Computed density of states near the Fermi level and distance to the site's neighbours of selected point defects in crystals that contain tellurium

The table below lists the density of states near the Fermi level and distance to the site's neighbours of 15 point defects in crystals that contain tellurium, as calculated with r2SCAN in GPAW.

| crystal | crystal structure | defect | DOS within 0.4 eV of the Fermi level (states/eV per atom) | mean distance to neighbours (Å) |
|---|---|---|---|---|
| SnTeSe | – | 25% I, sheet | 0.3 | 3.165 |
| GaIn2Te3 | P-3m1 | 25% Sn | 0.4 | 3.144 |
| In2GeTe4 | – | 25% Cl, sheet | 0.4 | 3.142 |
| RuTe2 | Pa-3 | 25% In | 0.4 | 2.972 |
| ZrPtTe2Se2 | – | 25% Bi, sheet | 0.3 | 2.866 |
| GaInTe2 | R-3m | 12.5% As | 0.3 | 2.827 |
| HfTeS | – | 25% Br, sheet | 0.4 | 2.802 |
| ScTe | P6_3/mmc | 25% W | 0.6 | 2.772 |
| Hf2TeSe2S | – | 25% Nb, sheet | 0.3 | 2.655 |
| Ga3Te4 | Fd-3m | 16.7% Zn | 0.2 | 2.649 |
| Zr6NiTe2 | P-62m | 16.7% Hf | 0.6 | 2.581 |
| PtBiTe | P2_13 | 25% W | 0.6 | 2.511 |
| Ti4TeS3 | P-6m2 | 25% W | 0.8 | 2.450 |
| ReMoTe2S2 | Imm2 | 25% P | 0.5 | 2.362 |
| HfTeO | P3m1 | 25% N | 0.1 | 2.087 |

The distance to the site's neighbours does not appear to follow the density of states near the Fermi level in any systematic way for the crystals listed here. A mean distance to the site's neighbours of 3.038 Å is found for the 3 entries that contain indium, compared with 2.656 Å for the rest of the table. With 3.165 Å, SnTeSe with 25% I shows the largest distance to the site's neighbours of the set, while HfTeO with 25% N, with 2.087 Å, shows the smallest.